Below are calculated outward shift of the neighbours, maximum gap near the Fermi level and maximum shift of a host atom for 12 oxygen vacancies in crystals that contain oxygen. Method: PBE+D3(BJ), program: VASP 6.6.1.

```
crystal   crystal structure                                                                  defect  mean outward shift of neighbours (Å)  max. gap near the Fermi level (eV)  max. shift of a host atom (Å)
MgSn3O4              P2_1/m                               O vacancy (site 1 of 4), cell of 31 atoms                                  -0.1                               0.438                           0.18
NiO2                  P-3m1   O vacancy, −0.5% biaxial strain in the (0001) plane, cell of 26 atoms                                   0.0                               0.546                           0.04
MgSn2O3              P2_1/m                              O vacancy (next to 4 Sn), cell of 23 atoms                                  -0.1                               0.626                           0.29
ZnO               rock salt                                             O vacancy, cell of 31 atoms                                  -0.1                               1.310                           0.08
HgO                  P3_221  O vacancy, −0.75% biaxial strain in the (0001) plane, cell of 23 atoms                                  -0.3                               1.437                           0.33
SbOF                   Pnma                                             O vacancy, cell of 23 atoms                                  -0.1                               1.543                           0.37
MgI2O6                   P3                      O vacancy (next to 1 I and 1 Mg), cell of 26 atoms                                   0.0                               1.796                           0.28
Mg4H2O5               P-3m1                               O vacancy (site 3 of 3), cell of 43 atoms                                   0.0                               1.881                           0.01
HfO2              CdI2 type                                             O vacancy, cell of 26 atoms                                   0.0                               2.775                           0.05
ZrO2              CdI2 type                                             O vacancy, cell of 26 atoms                                   0.0                               2.842                           0.07
Si3As2O9             P6_3/m                     O vacancy (next to 1 As and 1 Si), cell of 27 atoms                                  -0.3                               3.578                           0.40
Mg3H4O5               P-3m1                               O vacancy (site 2 of 3), cell of 47 atoms                                  -0.9                               4.492                           0.93
```

- As a rule, though with exceptions, the outward shift of the neighbours is smaller where the maximum shift of a host atom is larger.
- The O vacancy in MgI2O6 and the O vacancy in ZnO go against this. The O vacancy in MgI2O6 has the larger maximum shift of a host atom of the two (0.28 Å against 0.08 Å), yet its outward shift of the neighbours is larger: 0.0 Å against -0.1 Å.
- Of all the crystals here, the O vacancy in Mg4H2O5 has the smallest maximum shift of a host atom, 0.01 Å, and the O vacancy in Mg3H4O5 the largest, 0.93 Å.